For 8 crystals of space group P-3m1, the following table gives the volume per atom, density and density of states near the Fermi level as calculated with HISS in the unnamed plane-wave code. The mean atomic mass is included for reference and follows from the formula alone.

| crystal | volume per atom (Å³) | mean atomic mass (u) | density (g/cm³) | DOS within 0.2 eV of the Fermi level (states/eV per atom) |
|---|---|---|---|---|
| Ti3NO2 | 9.5 | 32 | 5.552 | 0.3 |
| Ti3PO2 | 11.2 | 34 | 5.121 | 0.6 |
| Ti3AsO2 | 11.6 | 42 | 5.965 | 0.6 |
| Ti3SbO2 | 12.5 | 50 | 6.573 | 0.5 |
| Sc3Sb2S | 22.4 | 68 | 5.064 | 0.3 |
| Y3Sb2S | 26.6 | 90 | 5.644 | 0.2 |
| La3Sb2S | 31.5 | 115 | 6.073 | 0.3 |
| Lu3Sb2S | 25.1 | 133 | 8.821 | 0.2 |

The volume per atom and the mean atomic mass mostly go up together in this table: a larger volume per atom usually comes with a higher mean atomic mass. Not every crystal fits, though. Y3Sb2S has a larger volume per atom than Lu3Sb2S (26.6 Å³ against 25.1 Å³), yet a lower mean atomic mass (90 u against 133 u). With only one element changing down its group, the volume per atom climbs steadily: Ti3NO2 9.5 Å³, Ti3PO2 11.2 Å³, Ti3AsO2 11.6 Å³, Ti3SbO2 12.5 Å³.